## Point defects in crystals that contain gallium: defect formation energy, outward shift of the neighbours and maximum shift of a host atom

Here we have 9 point defects in crystals that contain gallium. For each one, the defect formation energy, outward shift of the neighbours and maximum shift of a host atom were calculated with PET-MAD-S 1.6+D3(BJ) in UPET.

| crystal | crystal structure | defect | defect formation energy (eV) | mean outward shift of neighbours (Å) | max. shift of a host atom (Å) |
|---|---|---|---|---|---|
| GaIn3Se4 | P3m1 | Ga vacancy, cell of 31 atoms | 2.330 | −0.562 | 1.218 |
| Ga3InTeSe3 | P1 | Se vacancy (site 6 of 6), cell of 31 atoms | 2.484 | −0.326 | 0.356 |
| GaSb | zinc blende | Ga vacancy, cell of 31 atoms | 2.262 | −0.325 | 0.325 |
| Ga4Te2SeS | P3m1 | Ga-on-Te antisite (site 1 of 2), cell of 32 atoms | 2.823 | −0.298 | 0.318 |
| Ga2Si2O7 | C2/m | Si-on-Ga antisite, cell of 33 atoms | −1.237 | −0.233 | 0.690 |
| Al3Ga2P5 | Imm2 | P-on-Ga antisite, cell of 30 atoms | 2.480 | −0.081 | 0.086 |
| AlGa2As2P | I-4m2 | Al-on-Ga antisite, cell of 30 atoms | −0.362 | −0.002 | 0.005 |
| YSc2GaN4 | R3m | Y-on-Ga antisite, cell of 32 atoms | −2.527 | 0.101 | 0.116 |
| Sc3AlGa2N6 | C2/m | Sc vacancy (site 2 of 2), cell of 35 atoms | 9.403 | 0.105 | 0.114 |

Put the maximum shift of a host atom next to the outward shift of the neighbours. Where the maximum shift of a host atom is larger, the outward shift of the neighbours is mostly smaller. The Si-on-Ga antisite in Ga2Si2O7 and the Ga vacancy in GaSb break the pattern. The maximum shift of a host atom of the Si-on-Ga antisite in Ga2Si2O7 is larger: 0.690 Å against 0.325 Å. But its outward shift of the neighbours is larger: −0.233 Å against −0.325 Å. One more exception involves the Y-on-Ga antisite in YSc2GaN4 and the P-on-Ga antisite in Al3Ga2P5. On maximum shift of a host atom, the Y-on-Ga antisite in YSc2GaN4 is ahead with the larger value: 0.116 Å against 0.086 Å. On outward shift of the neighbours, though, the Y-on-Ga antisite in YSc2GaN4 comes out larger: 0.101 Å against −0.081 Å. In the table, the Sc vacancy in Sc3AlGa2N6 has the largest outward shift of the neighbours. That value is 0.105 Å. At the other end sits the Ga vacancy in GaIn3Se4, with −0.562 Å. Group the crystals. The 3 that contain selenium have a mean outward shift of the neighbours of −0.395 Å. The remaining ones have a mean of −0.073 Å.

The defects carry no charge. Their energies are given for exchange of atoms with the pure elements.